# Table of effective electron mass and effective hole mass for crystals that contain yttrium

This entry lists 8 crystals that contain yttrium together with their effective electron mass and effective hole mass, which I obtained from PBE calculations in SIESTA 5.4.2. Before these calculations I relaxed the structures with r2SCAN.

| crystal | electron mass (mₑ) | hole mass (mₑ) |
|---|---|---|
| YNbO4 (Cmmm) | 0.82 | 2.320 |
| YAl2BiO6 (P-3m1) | 0.44 | 1.408 |
| LaYO3 (P3m1) | 1.02 | 1.112 |
| YGa2BN4 (P3m1) | 0.22 | 0.748 |
| CaY2Se4 (spinel) | 0.49 | 0.689 |
| CaY4CdSe8 (F-43m) | 0.29 | 0.521 |
| YZrNO2 (Pmma) | 0.43 | 0.496 |
| Y2CdSe4 (spinel) | 0.16 | 0.352 |

There is a tendency for the effective electron mass to be larger in crystals whose effective hole mass is larger, but it does not hold for every pair. YGa2BN4 does not fit this: its effective hole mass is larger than that of YZrNO2 (0.748 mₑ against 0.496 mₑ), yet its effective electron mass is smaller (0.22 mₑ against 0.43 mₑ).